For 16 crystals of two elements, the density of states near the Fermi level and Fermi velocity were calculated with LAK using VASP 6.6.1. The results are collected in the following table. The underlying structures are those obtained from an earlier relaxation with r2SCAN. The mean atomic mass is obtained from the formula of each compound and is therefore not an outcome of the calculations.

| crystal | DOS within 0.2 eV of the Fermi level (states/eV per atom) | mean Fermi velocity (×10⁵ m/s) | mean atomic mass (u) |
|---|---|---|---|
| PdGe (zinc blende) | 0.45 | 9.518 | 89.5 |
| Ru2N (R-3m) | 1.07 | 4.235 | 72.0 |
| PtGe (NiAs type) | 0.39 | 9.104 | 133.9 |
| YGa3 (Cu3Au type) | 0.39 | 7.776 | 74.5 |
| TiPt (R-3m) | 1.23 | 3.281 | 121.5 |
| Cu2Ag (P-3m1) | 0.27 | 12.004 | 78.3 |
| V3Pd (Cu3Au type) | 1.56 | 2.711 | 64.8 |
| TiMo (R-3m) | 1.07 | 4.276 | 71.9 |
| Nb2C (CdI2 type) | 0.28 | 3.932 | 65.9 |
| V2N (R-3m) | 0.71 | 3.282 | 38.6 |
| Cr2Al (I4/mmm) | 0.72 | 3.268 | 43.7 |
| TiAl3 (I4/mmm) | 0.39 | 5.211 | 32.2 |
| AlMo (Cmme) | 0.61 | 4.909 | 61.5 |
| NiHg2 (P4/mmm) | 0.54 | 5.834 | 153.3 |
| AuSn (NiAs type) | 0.31 | 11.842 | 157.8 |
| Al3Ni (R-3m) | 0.25 | 7.539 | 34.9 |

The Fermi velocity ranges from 2.711 ×10⁵ m/s for V3Pd to 12.004 ×10⁵ m/s for Cu2Ag. As a rule, though not without exceptions, a higher density of states near the Fermi level is accompanied by a lower Fermi velocity.

A counterexample is provided by PdGe and Nb2C. The former has the higher density of states near the Fermi level, 0.45 states/eV per atom as opposed to 0.28 states/eV per atom, but the higher Fermi velocity, 9.518 ×10⁵ m/s as opposed to 3.932 ×10⁵ m/s. Another case of this kind concerns AuSn and Al3Ni. The density of states near the Fermi level of AuSn, at 0.31 states/eV per atom, is higher than the 0.25 states/eV per atom found for Al3Ni. Nevertheless, its Fermi velocity is higher, with 11.842 ×10⁵ m/s compared with 7.539 ×10⁵ m/s.